What follows are the calculated substitution energy and density of states near the Fermi level of 10 point defects in crystals that contain vanadium. The method was PBEsol, and the program was Quantum ESPRESSO.

| crystal | crystal structure | defect | substitution energy (eV) | DOS within 0.4 eV of the Fermi level (states/eV per atom) |
|---|---|---|---|---|
| ZrV2 | I4_1/amd | Hf-doped, +2.4% biaxial strain in the (001) plane, cell of 24 atoms | -0.1 | 1.799 |
| V | bcc | W-doped, cell of 32 atoms | -0.2 | 1.554 |
| V3Co | Pm-3n | Fe-doped, cell of 32 atoms | 0.0 | 0.937 |
| VFeRu2 | Heusler | Mo-doped, cell of 32 atoms | 0.9 | 0.903 |
| VO2 | P4_2/mnm | Ge-doped, cell of 24 atoms | 2.4 | 0.485 |
| VMoN2 | P-3m1 | C-doped, cell of 36 atoms | 1.4 | 0.423 |
| VB2 | P6/mmm | Cr-doped, cell of 24 atoms | 1.2 | 0.403 |
| TiVC2 | P4/mmm | Sc-doped, cell of 32 atoms | 1.2 | 0.391 |
| Zr3VC4 | Pm-3m | Mo-doped, cell of 32 atoms | 0.1 | 0.378 |
| TiVO4 | Cmmm | Nb-doped, cell of 24 atoms | -1.3 | 0.361 |

Sorting the crystals by density of states near the Fermi level does not sort them by substitution energy in any recognisable way. The density of states near the Fermi level is highest for Hf-doped ZrV2 (1.799 states/eV per atom) and lowest for Nb-doped TiVO4 (0.361 states/eV per atom).

Each defect is neutral. Its energy counts atoms as exchanged with the pure elements.